This table covers Fermi velocity, density and lattice parameter a for 6 crystals of the CdI2 type. The numbers come from calculations. They were run in SIESTA with revPBE.

\begin{tabular}{lrrr}
\hline
crystal & mean Fermi velocity (×10⁵ m/s) & density (g/cm³) & a (Å) \\
\hline
NbMo2 & 5.5 & 9.15 & 3.0792 \\
NbW2 & 5.5 & 14.57 & 3.0515 \\
Ta2Nb & 4.7 & 13.19 & 3.0011 \\
Ag2Au & 13.1 & 12.31 & 2.9760 \\
Al2Cu & 10.4 & 4.36 & 2.8645 \\
NbRe2 & 5.1 & 15.82 & 2.8213 \\
\hline
\end{tabular}

Among these crystals, NbMo2 has the largest lattice parameter a. NbRe2 has the smallest one. There is no clear trend between the density and the lattice parameter a. High and low values are mixed.